# On the minimum direct gap, effective electron mass and density of crystals of space group R-3c

Calculations with r2SCAN in VASP gave the minimum direct gap, effective electron mass and density listed here for 8 crystals of space group R-3c.

| crystal | minimum direct gap (eV) | electron mass (mₑ) | density (g/cm³) |
|---|---|---|---|
| ScBO3 | 4.8 | 1.484 | 3.418 |
| MgCO3 | 6.3 | 1.251 | 3.034 |
| ZnCO3 | 5.3 | 0.700 | 4.440 |
| MgSiO3 | 4.7 | 0.390 | 3.196 |
| MgGeO3 | 3.2 | 0.346 | 4.445 |
| AlGaO3 | 3.7 | 0.344 | 5.223 |
| ZnSiO3 | 3.5 | 0.340 | 4.400 |
| InBr3 | 1.5 | 0.333 | 4.945 |

- At the top of the range in density stood AlGaO3 with 5.223 g/cm³, and at the bottom MgCO3 with 3.034 g/cm³.
- On the whole, the density fell as the effective electron mass rose, though not in every case.
- MgGeO3 and ZnSiO3 went against this. MgGeO3 had the larger effective electron mass, 0.346 mₑ against 0.340 mₑ, but its density, 4.445 g/cm³, was higher than the 4.400 g/cm³ of ZnSiO3.
- Along MgCO3 3.034 g/cm³, MgSiO3 3.196 g/cm³, MgGeO3 4.445 g/cm³, with one element stepping down its group, each step raised the density.
- Taken as a group, the 3 crystals that contain magnesium averaged 3.558 g/cm³ in density, the remaining ones 4.485 g/cm³.